For this report, 9 crystals of space group P-4m2 that contain selenium were studied. Their isotopically pure lattice thermal conductivity at 300 K, mean nearest-neighbour distance and density, as calculated with PET-MAD-S 1.6 in UPET, are shown in the table.

| crystal | lattice thermal conductivity at 300 K, single isotopes (W/(m K)) | mean nearest-neighbour distance (Å) | density (g/cm³) |
|---|---|---|---|
| Cd4Te3Se | 4.2 | 2.7790 | 5.6 |
| Mg4Te3Se | 12.2 | 2.7246 | 3.7 |
| MgHgSe2 | 1.6 | 2.6062 | 5.7 |
| MgCdSe2 | 9.1 | 2.5953 | 4.5 |
| Zn4Te3Se | 15.8 | 2.5847 | 5.6 |
| Cd2SeS | 9.7 | 2.5799 | 5.2 |
| Zn2TeSe | 16.3 | 2.5226 | 5.5 |
| MgZnSe2 | 18.4 | 2.4932 | 4.2 |
| Zn2SeS | 20.3 | 2.3757 | 4.8 |

As a rough trend, the isotopically pure lattice thermal conductivity at 300 K is lower for crystals whose mean nearest-neighbour distance is larger. Mg4Te3Se and MgCdSe2 go against this tendency. Mg4Te3Se has the larger mean nearest-neighbour distance of the two (2.7246 Å against 2.5953 Å), but its isotopically pure lattice thermal conductivity at 300 K (12.2 W/(m K)) is higher than that of MgCdSe2 (9.1 W/(m K)). The mean nearest-neighbour distance ranges from 2.3757 Å for Zn2SeS up to 2.7790 Å for Cd4Te3Se. With 2.6062 Å and 2.5953 Å, MgHgSe2 and MgCdSe2 are very close in mean nearest-neighbour distance. Their isotopically pure lattice thermal conductivity at 300 K, however, is 1.6 W/(m K) for MgHgSe2 and 9.1 W/(m K) for MgCdSe2. The series MgZnSe2 2.4932 Å, MgCdSe2 2.5953 Å, MgHgSe2 2.6062 Å changes only one element, which moves down a group of the periodic table. The mean nearest-neighbour distance increases at each step.